Using GPAW at the revPBE level, we have calculated the band gap and mean nearest-neighbour distance of 13 single layers. The results are collected in the table below.

<table>
<tr><th>crystal</th><th>band gap (eV)</th><th>mean nearest-neighbour distance (Å)</th></tr>
<tr><td>Bi2Te3</td><td>0.9</td><td>3.1380</td></tr>
<tr><td>GeSb2Te4</td><td>0.3</td><td>2.9978</td></tr>
<tr><td>ZrSnTe4</td><td>0.0</td><td>2.9389</td></tr>
<tr><td>Sc2Te2Se</td><td>0.5</td><td>2.8589</td></tr>
<tr><td>ScSbTeSe2</td><td>0.7</td><td>2.8428</td></tr>
<tr><td>ScInTeSe2</td><td>0.4</td><td>2.7958</td></tr>
<tr><td>Ga2Te2Se</td><td>0.0</td><td>2.7644</td></tr>
<tr><td>ZrSe2</td><td>0.6</td><td>2.7157</td></tr>
<tr><td>HfSe2</td><td>0.7</td><td>2.7030</td></tr>
<tr><td>NbSeS</td><td>0.0</td><td>2.5338</td></tr>
<tr><td>ReSeS</td><td>0.0</td><td>2.4520</td></tr>
<tr><td>ZnAl2Se4</td><td>1.1</td><td>2.4306</td></tr>
<tr><td>NiSnCl2O2</td><td>0.0</td><td>2.2074</td></tr>
</table>

For the crystals listed, knowledge of the mean nearest-neighbour distance gives little indication of the band gap.